Point defects in crystals that contain oxygen and their change in volume per atom and distance to the site's neighbours

The table contains 12 point defects in crystals that contain oxygen. For each crystal it shows the change in volume per atom and distance to the site's neighbours, calculated with PET-OMAD-S in UPET.

| crystal | crystal structure | defect | change in volume (%) | mean distance to neighbours (Å) |
|---|---|---|---|---|
| Mg2Zn5O7 | R3m | Al-doped, cell of 42 atoms | -0.216 | 1.81 |
| KLaIrO4 | I4mm | 12.5% N | 0.093 | 1.94 |
| TiW2MoO8 | Cm | 12.5% N | 2.114 | 1.97 |
| BaSrNb2O6 | P4/mmm | 8.33% N | 0.160 | 1.98 |
| SiGeO4 | P2_1/c | 16.7% In | 5.163 | 2.06 |
| LiInO2 | I4_1/amd | 10% Mg | -0.026 | 2.09 |
| Zr3O | P6_322 | W-doped, cell of 24 atoms | -1.739 | 2.15 |
| IrO2 | P4_2/mnm | Bi-doped, cell of 24 atoms | 4.754 | 2.15 |
| Ag5Pb2O6 | P-31m | 16.7% In | -1.504 | 2.19 |
| PbO2 | rutile | 6.25% C | 2.047 | 2.26 |
| LiNbO3 | R3c | 12.5% Cu | 0.538 | 2.36 |
| Sc2SeO2 | I4/mmm | Cl-doped, cell of 25 atoms | 0.436 | 3.31 |

Knowing the distance to the site's neighbours of a crystal in this table does not tell us much about its change in volume per atom.